Calculated volume per atom, band gap and density of crystals that contain scandium

Calculations with mBEEF in VASP 6.6.1 supplied the volume per atom, band gap and density shown below for 11 crystals that contain scandium. Unlike the other columns, the mean atomic mass comes from the formula rather than from the calculations.

```
crystal,structure,volume per atom (Å³),band gap (eV),density (g/cm³),mean atomic mass (u)
BaScO3,cubic perovskite,14.914,0.000,5.1,46.1
Mg2Sc6O,Fm-3m,21.166,0.000,2.9,37.1
Mg2Sc6N,Fm-3m,21.239,0.000,2.9,36.9
ScPdSb,half-Heusler,21.009,0.365,7.2,91.0
ScPdP,half-Heusler,17.787,0.757,5.7,60.8
LaScSe3,Pnma,26.318,1.819,5.3,84.2
ScAlIn2N4,R3m,11.222,2.068,6.6,44.7
LuScIn2N4,P2/m,12.555,2.115,8.4,63.2
ScAgO2,R-3m,14.131,2.555,5.4,46.2
LaYSc2O6,P4/mmm,13.126,3.065,5.2,41.4
MgSc2HfO6,R3,11.639,5.149,5.5,38.9
```

In this table the largest volume per atom belongs to LaScSe3 (26.318 Å³) and the smallest to ScAlIn2N4 (11.222 Å³). The band gap and the volume per atom broadly move in opposite directions: where the former is larger, the latter is usually smaller. Compared with BaScO3, LaScSe3 has the larger band gap (1.819 eV against 0.000 eV) and yet the larger volume per atom (26.318 Å³ against 14.914 Å³).